## Bulk modulus, mean nearest-neighbour distance, formation energy and minimum optical phonon frequency of crystals of space group Imm2

Using PET-OMat-S in UPET 0.3.1, we calculated the bulk modulus, mean nearest-neighbour distance, formation energy and minimum optical phonon frequency of 9 crystals of space group Imm2, and the results are listed below.

| crystal | bulk modulus (GPa) | mean nearest-neighbour distance (Å) | formation energy (eV/atom) | min. optical phonon at Γ (cm⁻¹) |
|---|---|---|---|---|
| Ta5NbC3N3 | 286.49 | 2.1182 | -0.73 | 134.4 |
| TaNbMoC3 | 301.32 | 2.1987 | -0.35 | 82.2 |
| GeSn5C4 | 92.58 | 2.2576 | 0.72 | 65.0 |
| Ga4InSb2As3 | 49.34 | 2.5740 | -0.21 | 39.5 |
| ZnCd2Hg2Se5 | 44.80 | 2.6387 | -0.46 | 22.7 |
| CuAuSn2 | 75.30 | 2.6765 | -0.12 | 39.5 |
| Al4InSb5 | 45.25 | 2.7112 | -0.13 | 40.9 |
| TiNbMo2 | 186.63 | 2.7164 | -0.11 | 161.9 |
| LaSmNi2Rh2 | 117.30 | 2.7490 | -0.54 | 83.7 |

Of all entries, TaNbMoC3 has the highest bulk modulus at 301.32 GPa, and ZnCd2Hg2Se5 has the lowest bulk modulus at 44.80 GPa. On the whole, bulk modulus and minimum optical phonon frequency go together here: where the bulk modulus is higher, the minimum optical phonon frequency is usually higher too. Exceptions exist. Take TaNbMoC3: its bulk modulus, 301.32 GPa, is higher than that of TiNbMo2, 186.63 GPa. Yet its minimum optical phonon frequency, 82.2 cm⁻¹, is lower than that of TiNbMo2, 161.9 cm⁻¹. On average, the bulk modulus is 258.15 GPa for the 3 crystals that contain niobium, and 70.76 GPa for the others.